### Table of elastic constant C12, mean nearest-neighbour distance, formation energy and Debye temperature for crystals that contain iron

The elastic constant C12, mean nearest-neighbour distance, formation energy and Debye temperature of 8 crystals that contain iron are collected here. Each value is the result of a calculation with PET-OMat-S in UPET.

| crystal | structure | C12 (GPa) | mean nearest-neighbour distance (Å) | formation energy (eV/atom) | elastic Debye temperature (K) |
|---|---|---|---|---|---|
| K3Fe2Cl7 | I4/mmm | 12.17 | 2.66 | -1.4771 | 227 |
| CeDyFe2Si2 | P4mm | 68.42 | 2.51 | -0.6235 | 319 |
| FeNiPtW | P4mm | 91.18 | 2.61 | -0.0720 | 355 |
| Fe2Ni | I4/mmm | 49.05 | 2.48 | -0.0165 | 360 |
| FeCoPd2 | P4/mmm | 131.05 | 2.67 | -0.0266 | 387 |
| FeNiIr2 | P-6m2 | 187.13 | 2.56 | -0.0156 | 389 |
| MnFe4Ni3Pt2 | P4mm | 53.02 | 2.55 | -0.1049 | 400 |
| Mn2FeNi | P4mm | -21.89 | 2.50 | 0.0078 | 445 |

The formation energy mostly follows the Debye temperature. A higher Debye temperature usually comes with a higher formation energy. Compare MnFe4Ni3Pt2 with Fe2Ni. With 400 K against 360 K, MnFe4Ni3Pt2 has the higher Debye temperature. Its formation energy, however, is lower, at -0.1049 eV/atom against -0.0165 eV/atom.

The formation energy is highest for Mn2FeNi, at 0.0078 eV/atom, and lowest for K3Fe2Cl7, at -1.4771 eV/atom. The mean formation energy is -0.0402 eV/atom for the 5 crystals that contain nickel and -0.7091 eV/atom for all others.